# Computed values of maximum zone-centre phonon frequency without LO shift, band gap and Young's modulus for crystals that contain phosphorus

The table below lists the maximum zone-centre phonon frequency without LO shift, band gap and Young's modulus of 10 crystals that contain phosphorus, all of which I calculated with PBEsol in the unnamed code.

```
crystal            max. phonon at Γ, no LO shift (cm⁻¹)  band gap (eV)  Young's modulus (GPa)
LiPTeO6 (Imma)                                   1003.5           1.85                  265.3
SrCaCd4P4 (C2/m)                                  292.6           0.81                   93.1
Ga4In3P7 (R3m)                                    376.4           0.76                  104.7
Ta2NbP3 (P-3m1)                                   377.2           0.00                  222.0
YP (rock salt)                                    256.5           0.00                  151.3
In5Sb3P2 (R3m)                                    299.6           0.00                   58.4
TaNbAsP (Imm2)                                    382.1           0.00                  279.2
GaIn3Sb3P (Pmm2)                                  277.7           0.00                   63.1
YSc2InP4 (I4/mmm)                                 334.4           0.00                  128.3
W2P3 (P-6m2)                                      549.3           0.00                  251.3
```

- There is a rough trend in the table. The crystals with a higher Young's modulus usually also have a higher maximum zone-centre phonon frequency without LO shift.
- For YP and In5Sb3P2, the relation is reversed. The Young's modulus of YP is higher (151.3 GPa against 58.4 GPa), but its maximum zone-centre phonon frequency without LO shift is lower (256.5 cm⁻¹ against 299.6 cm⁻¹).
- If I only take the 4 crystals that contain indium, the mean Young's modulus is 88.6 GPa. The other crystals give a mean of 210.4 GPa.
- The Young's modulus ranges from 58.4 GPa for In5Sb3P2 to 279.2 GPa for TaNbAsP.

These results do not show that each crystal can be made. Some of them exist only on paper.